## Table of formation energy and effective electron mass: crystals that contain selenium

Using VASP 6.6.1 at the rMS-RPBEl level, I obtained the formation energy and effective electron mass of 6 crystals that contain selenium, as listed below.

| crystal | formation energy (eV/atom) | electron mass (mₑ) |
|---|---|---|
| Sc3AgAs2Se2 (P-4m2) | -0.9316 | 1.428 |
| Al2Ag2SeS3 (C2) | -0.6650 | 0.217 |
| AlAgSeS (I2_12_12_1) | -0.6308 | 0.199 |
| Al2Ag2Se3S (C2) | -0.6003 | 0.175 |
| Al3AgAs2Se2 (P-4m2) | -0.5331 | 0.149 |
| Mg2SiGeSe6 (R3) | -0.5043 | 0.095 |

The formation energy ranges from -0.9316 eV/atom for Sc3AgAs2Se2 up to -0.5043 eV/atom for Mg2SiGeSe6. If I list the crystals by effective electron mass, their formation energy values come out in exactly the opposite order, with no exception.

Calculations of this kind do not show whether all of these crystals can be made, and some exist only on paper.